Crystals of space group R3m: volume per atom, effective hole mass, elastic constant C11 and elastic constant C33

Here you will find calculated values of the volume per atom, effective hole mass, elastic constant C11 and elastic constant C33 for 8 crystals of space group R3m. The calculations were done with PBE in VASP 6.6.1.

```
crystal	volume per atom (Å³)	hole mass (mₑ)	C11 (GPa)	C33 (GPa)
Zn2Cd2Te3Se	31.190	0.17	67.75	75.81
ZrHfNi2Sn2	19.219	0.59	222.16	217.78
Hf2Si3C5	12.706	0.43	303.11	357.24
Al4GaSb2As3	26.098	0.14	109.32	118.02
ZnCdSeS	24.813	0.25	88.08	99.40
MgHfO3	14.133	1.73	212.48	179.52
GeS	20.992	0.23	102.03	33.87
Ga7As2P5	21.630	0.16	143.65	153.47
```

The elastic constant C33 ranges from 33.87 GPa for GeS to 357.24 GPa for Hf2Si3C5. In most cases, a crystal whose elastic constant C11 is higher also has an elastic constant C33 that is higher, although there are exceptions. Not every pair follows the trend. GeS, whose elastic constant C11 is higher than that of Zn2Cd2Te3Se (102.03 GPa versus 67.75 GPa), has an elastic constant C33 of 33.87 GPa, which is lower than the 75.81 GPa found for Zn2Cd2Te3Se. The mean elastic constant C33 is 251.51 GPa for the 3 crystals that contain hafnium and 96.11 GPa for all the others.